**The minimum direct gap and bulk modulus of crystals of three elements**

We collect here the minimum direct gap and bulk modulus of 9 crystals of three elements. PBEsol calculations in VASP provide every value.

```
crystal,structure,minimum direct gap (eV),bulk modulus (GPa)
BSbO4,I-4,2.92,34.94
CsPbF3,cubic perovskite,2.60,45.43
RbNbO3,cubic perovskite,1.95,188.02
VAlC2,R3m,1.45,173.43
TlPbBr3,cubic perovskite,1.38,22.68
ZrHgS3,R-3c,1.00,87.77
CsCdP,P4/nmm,0.41,22.98
AlB3P4,Amm2,0.38,132.67
AlGa4Sb5,Imm2,0.26,52.43
```

Knowing the bulk modulus of a crystal here tells little about its minimum direct gap. The minimum direct gap ranges from 0.26 eV for AlGa4Sb5 to 2.92 eV for BSbO4. Of the crystals in the table, 3 contain aluminium. Their mean minimum direct gap is 0.70 eV, against 1.71 eV for the remainder.